### Crystals that contain tantalum: transverse speed of sound and maximum zone-centre phonon frequency without LO shift

We calculated transverse speed of sound and maximum zone-centre phonon frequency without LO shift for 12 crystals that contain tantalum. The method was PET-OMat-S. The program was UPET. The results are listed below.

```
crystal      structure  transverse speed of sound (km/s)  max. phonon at Γ, no LO shift (cm⁻¹)
TaNb3O8           Cmmm                               3.8                                702.27
Ta5AlC6          P-3m1                               3.6                                699.36
HfTa4W2C7          R3m                               3.6                                676.31
Ta3NbN4           Imm2                               4.1                                618.56
TaWMo2P4          Pmm2                               3.8                                431.37
TaNbMo2P4         Pmm2                               3.9                                407.50
TaNb3AsP3           Cm                               3.6                                405.21
TiTaSiGe            Cm                               2.6                                398.26
TaVAsP            Imm2                               3.2                                375.47
TaNbCo12Mo2      P-6m2                               3.3                                289.61
Ta4Co4NiRu      P4/mmm                               2.1                                208.12
TaNb              Cmmm                               1.3                                160.05
```

The transverse speed of sound ranges from 1.3 km/s for TaNb to 4.1 km/s for Ta3NbN4. A higher maximum zone-centre phonon frequency without LO shift tends to go with a higher transverse speed of sound. Ta5AlC6 and TaNbMo2P4 are one exception to this. The maximum zone-centre phonon frequency without LO shift of Ta5AlC6 is higher (699.36 cm⁻¹ against 407.50 cm⁻¹). Its transverse speed of sound is lower (3.6 km/s against 3.9 km/s).